The table lists the elastic constant C12, Poisson's ratio and longitudinal speed of sound of 10 crystals of three elements, calculated with PET-OMAD-S in UPET 0.3.1.

| crystal | C12 (GPa) | Poisson's ratio | longitudinal speed of sound (km/s) |
|---|---|---|---|
| Mo2SiC (P-6m2) | 187.2 | 0.26 | 7.5 |
| ZrTiSi2 (P-6m2) | 95.9 | 0.27 | 6.7 |
| Hf2TiN3 (I4/mmm) | 221.6 | 0.25 | 6.4 |
| LaRu4As12 (Im-3) | 67.2 | 0.24 | 5.4 |
| KZnP (P6_3/mmc) | 33.8 | 0.22 | 4.8 |
| SiGe4Sn (I-4m2) | 27.8 | 0.28 | 4.5 |
| Si4Ge5Pb (I-4m2) | 32.9 | 0.34 | 4.5 |
| WPbO4 (I4_1/a) | 68.5 | 0.35 | 3.4 |
| AgInTe2 (R3m) | 38.5 | 0.38 | 3.0 |
| SrIF (P4/nmm) | 11.0 | 0.23 | 2.9 |

The longitudinal speed of sound ranges from 2.9 km/s for SrIF to 7.5 km/s for Mo2SiC. The table shows a tendency for longitudinal speed of sound and elastic constant C12 to increase together: where the longitudinal speed of sound is higher, the elastic constant C12 is mostly higher. KZnP and WPbO4 run against this tendency. The longitudinal speed of sound of KZnP is higher (4.8 km/s against 3.4 km/s), yet its elastic constant C12 is lower (33.8 GPa against 68.5 GPa).